Crystals that contain mercury: maximum zone-centre phonon frequency without LO shift, formation energy and density of states near the Fermi level

Listed: 7 crystals that contain mercury, with their maximum zone-centre phonon frequency without LO shift, formation energy and density of states near the Fermi level from PBE calculations in VASP 6.6.1. The mean atomic mass follows directly from the formula and was not calculated.

| crystal | structure | max. phonon at Γ, no LO shift (cm⁻¹) | mean atomic mass (u) | formation energy (eV/atom) | DOS within 0.2 eV of the Fermi level (states/eV per atom) |
|---|---|---|---|---|---|
| LiMgHg | half-Heusler | 349 | 77.3 | -0.068 | 0.476 |
| NaSc2HgTe4 | P4/mmm | 210 | 103.0 | -0.797 | 0.332 |
| CdCo2Hg | Heusler | 189 | 107.7 | 0.498 | 1.888 |
| HgPd2Pt | C2/m | 189 | 152.1 | -0.029 | 0.958 |
| Hg2AsCl | P3m1 | 182 | 127.9 | -0.171 | 0.174 |
| ScAuHg2 | Heusler | 157 | 160.8 | -0.319 | 0.435 |
| Sr3Hg | Fm-3m | 110 | 115.9 | -0.074 | 0.919 |

- LiMgHg has the highest maximum zone-centre phonon frequency without LO shift in the table, 349 cm⁻¹, and Sr3Hg the lowest, 110 cm⁻¹.
- In most cases, the crystal with the higher mean atomic mass has the lower maximum zone-centre phonon frequency without LO shift.
- Counterexample: HgPd2Pt and Sr3Hg. Mean atomic mass: 152.1 u and 115.9 u. Maximum zone-centre phonon frequency without LO shift: 189 cm⁻¹ and 110 cm⁻¹. So HgPd2Pt has the higher mean atomic mass and yet the higher maximum zone-centre phonon frequency without LO shift.